Using SIESTA 5.4.2, PBEsol calculations were carried out for 11 films that contain tungsten. The table holds their calculated density of states near the Fermi level and work function. Structure relaxation had been done earlier with PBE.

\begin{tabular}{lrrrr}
\hline
crystal & crystal structure & film & DOS within 0.2 eV of the Fermi level (states/eV per atom) & work function (eV) \\
\hline
TiW(010) & Cmmm & 9.1 Å & 1.5 & 4.2 \\
Rh3W(0001) & P6\_3/mmc & 4.4 Å & 1.4 & 5.1 \\
TaW(100) & Cmmm & 9.7 Å & 1.3 & 3.4 \\
W2MoSi6(100) & C2/m & 3.9 Å & 1.1 & 4.5 \\
W3Mo2(010) & Fmmm & 6.8 Å & 0.9 & 4.6 \\
WMoSi2Ge2(110) & P4mm & 9.3 Å & 0.6 & 4.3 \\
W2MoSi3Ge3(010) & Cm & 9.3 Å & 0.6 & 4.4 \\
WP(001) & Pnma & 9.4 Å & 0.6 & 4.9 \\
WGe2(100) & I4/mmm & 5.0 Å & 0.5 & 4.6 \\
TiWC2(10-10) & R-3m & 5.3 Å & 0.5 & 4.3 \\
WO2(001) & P4\_2/mnm & 4.1 Å & 0.3 & 3.1 \\
\hline
\end{tabular}

The work function and the density of states near the Fermi level showed no evident connection across these crystals. Across the table, the work function ranged from 3.1 eV for WO2(001) to 5.1 eV for Rh3W(0001).